# Volume per atom and lattice parameter c of crystals of space group I-42m that contain sulfur

Let us work through a set of 8 crystals of space group I-42m that contain sulfur. Their volume per atom and lattice parameter c were calculated with UPET at the PET-MAD-S 1.6+D3(BJ) level and are listed below.

```
crystal,volume per atom (Å³),c (Å)
Zn2GeS4,20.8,9.8829
Li3PS4,18.9,10.0843
HfZnCu2S4,19.3,10.5266
Na3PS4,24.9,10.7053
Ag3PS4,21.3,10.7353
GaInAu2S4,22.2,11.8409
K3PS4,32.8,11.8948
GaInAg2S4,22.6,12.1382
```

- Reading down the volume per atom column, K3PS4 has the largest value at 32.8 Å³, and Li3PS4 has the smallest at 18.9 Å³.
- As a rule, volume per atom and lattice parameter c move together in this table. A larger volume per atom tends to come with a larger lattice parameter c, though not in every case.
- Compare Na3PS4 and GaInAu2S4. Na3PS4 has the larger volume per atom, 24.9 Å³ against 22.2 Å³. But its lattice parameter c, 10.7053 Å, is smaller than the 11.8409 Å of GaInAu2S4.
- Going down the group in the series Li3PS4 18.9 Å³, Na3PS4 24.9 Å³, K3PS4 32.8 Å³, the volume per atom grows steadily from one crystal to the next.

Calculations like these do not show whether all of these crystals can be made, and some of them exist only on paper.